I ran SG4 calculations in VASP on 6 point defects in crystals that contain cadmium to get their distance to the site's neighbours and maximum gap near the Fermi level. The table gives the results.

| crystal | crystal structure | defect | mean distance to neighbours (Å) | max. gap near the Fermi level (eV) |
|---|---|---|---|---|
| CdAg2SnSe2S2 | Fmm2 | Br-doped, cell of 32 atoms | 2.889 | 0.2 |
| CdAs2 | I4_122 | Zn-doped, cell of 24 atoms | 2.535 | 0.3 |
| CdAg2SnSeS3 | Cm | 16.7% Cl | 2.813 | 0.4 |
| BeCdGe2P4 | I-4 | Pb-doped, cell of 40 atoms | 2.593 | 0.8 |
| CdCu2SiS4 | Pmn2_1 | Ge-doped, cell of 32 atoms | 2.238 | 0.9 |
| In2CdO4 | spinel | Ga-doped, cell of 56 atoms | 2.037 | 1.0 |

On the whole, the distance to the site's neighbours is smaller where the maximum gap near the Fermi level is larger. An exception I find is CdAg2SnSeS3 with 16.7% Cl, whose maximum gap near the Fermi level (0.4 eV) is larger than that of Zn-doped CdAs2 (0.3 eV) while its distance to the site's neighbours (2.813 Å) is larger than that of Zn-doped CdAs2 (2.535 Å). The distance to the site's neighbours ranges from 2.037 Å for Ga-doped In2CdO4 to 2.889 Å for Br-doped CdAg2SnSe2S2.